### Crystals that contain europium: net spin moments per atom

Calculated net spin moments per atom for 10 crystals that contain europium. Method LAK, program VASP. Input structures: relaxed with PBEsol. The mean atomic mass needs no calculation and is given from the formula.

| crystal | structure | mean atomic mass (u) | net moment per atom (μB) |
|---|---|---|---|
| KEuHfMoO6 | F-43m | 56.1 | 0.8 |
| EuAl2In2 | Imm2 | 87.1 | 1.4 |
| EuZn2SbP | P3m1 | 87.1 | 1.4 |
| EuTl2 | P6_3/mmc | 186.9 | 2.3 |
| KEuHfNbO6 | F-43m | 55.8 | 0.7 |
| SrEuVO4 | I4mm | 50.6 | 1.1 |
| EuZn2AsP | P3m1 | 77.7 | 1.4 |
| Eu2TeS | P4/mmm | 115.9 | 3.5 |
| Eu2ZrTiO6 | P4/mmm | 53.9 | 1.4 |
| KEuHfWO6 | F-43m | 64.9 | 0.7 |

Crystals with a higher mean atomic mass mostly have a larger net spin moment per atom as well. Counterexample: mean atomic mass of KEuHfWO6 is higher than that of Eu2ZrTiO6 (64.9 u, 53.9 u), yet the net spin moment per atom of KEuHfWO6 is smaller (0.7 μB, 1.4 μB). Averaged over the 5 crystals that contain oxygen, the net spin moment per atom is 0.9 μB. Over the rest it is 2.0 μB.